Below are the Debye temperature, bulk modulus and Young's modulus of 9 crystals of space group Pmmm that contain iridium. All values were calculated with PBEsol, using VASP.

```
crystal	elastic Debye temperature (K)	bulk modulus (GPa)	Young's modulus (GPa)
CoIrRuW	487	344.84	512.2
TaCoIrRu	439	310.97	416.1
NbCoIrRu	477	301.08	408.8
PdIr	377	284.63	341.7
Al4NiIr2Ru	484	221.62	311.3
Co2AgIr	377	181.94	243.6
Al4NiPtIrRu	421	212.40	242.1
AlNiCuIr	389	218.79	222.0
AlCuIr	333	158.93	163.9
```

In the table, CoIrRuW has the highest bulk modulus, at 344.84 GPa, and AlCuIr has the lowest bulk modulus, at 158.93 GPa. A higher bulk modulus generally goes with a higher Young's modulus. Compare AlNiCuIr with Co2AgIr: the bulk modulus is 218.79 GPa and 181.94 GPa, so AlNiCuIr has the higher bulk modulus. The Young's modulus of AlNiCuIr (222.0 GPa) is nevertheless lower than that of Co2AgIr (243.6 GPa). Of the crystals in the table, 4 contain aluminium. Their mean bulk modulus is 202.94 GPa, against 284.69 GPa for the remaining ones.

It should be kept in mind that these calculations do not decide whether all of the crystals can be made, and that some exist only on paper.